Crystals that contain nickel: density and volume per atom

The following table covers 17 crystals that contain nickel. The density and volume per atom given there were calculated in UPET 0.3.1 with PET-OMAD-S. The mean atomic mass is simply derived from the formula and is not a calculated result.

```
crystal       structure  mean atomic mass (u)  density (g/cm³)  volume per atom (Å³)
NiAg3        Cu3Au type                  95.6            10.56                  15.0
Ni3Sn2Sb2          C2/m                  93.9             8.78                  17.8
Ni3Sn4             C2/m                  93.0             8.85                  17.4
Ta3NiSi4             Pm                  89.2            10.35                  14.3
NiCu9Pt2         P4/mmm                  85.1            11.87                  11.9
In2Ni3Se2          R-3m                  80.5             8.06                  16.6
Hf2CoNi3Si4          Cm                  70.4             8.87                  13.2
CoNiCuMo          I-4m2                  69.3             9.90                  11.6
NiPdSiGe         Pmn2_1                  66.5             7.94                  13.9
Ni2Cu3           I4/mmm                  61.6             9.43                  10.8
Ni3PtSi4         Cmc2_1                  60.4             7.93                  12.7
Ni2SiGe          Pmn2_1                  54.5             7.27                  12.5
LuNi2B2C         I4/mmm                  54.3             8.78                  10.3
NiRuSi4          P4/mmm                  45.4             5.44                  13.8
YNiC2              Amm2                  42.9             6.01                  11.9
AlNi              P2_13                  42.8             5.93                  12.0
CoNi2RuSi8         Cmmm                  41.8             5.23                  13.3
```

In the table, NiCu9Pt2 has the highest density and CoNi2RuSi8 the lowest density, with values of 11.87 g/cm³ and 5.23 g/cm³ respectively. The density and the mean atomic mass tend to rise together: crystals with a higher density mostly show a higher mean atomic mass. An exception can be seen in CoNiCuMo, whose density (9.90 g/cm³) is higher than that of Ni3Sn2Sb2 (8.78 g/cm³), while its mean atomic mass (69.3 u) is lower than that of Ni3Sn2Sb2 (93.9 u). One might expect Ni3Sn2Sb2 to be denser than CoNiCuMo, since its atoms are heavier. They are, however, spread over more room (17.8 Å³ per atom against 11.6 Å³), and this accounts for its lower density. A further exception concerns Ni2Cu3 and In2Ni3Se2: Ni2Cu3 has the higher density of the two (9.43 g/cm³ against 8.06 g/cm³), yet its mean atomic mass is lower than that of In2Ni3Se2 (61.6 u against 80.5 u). Density is the mean atomic mass over the volume per atom. For In2Ni3Se2 the mean atomic mass is the larger, but so is the volume per atom, 16.6 Å³ against 10.8 Å³ for Ni2Cu3, and the volume wins. That is why In2Ni3Se2 is the less dense crystal.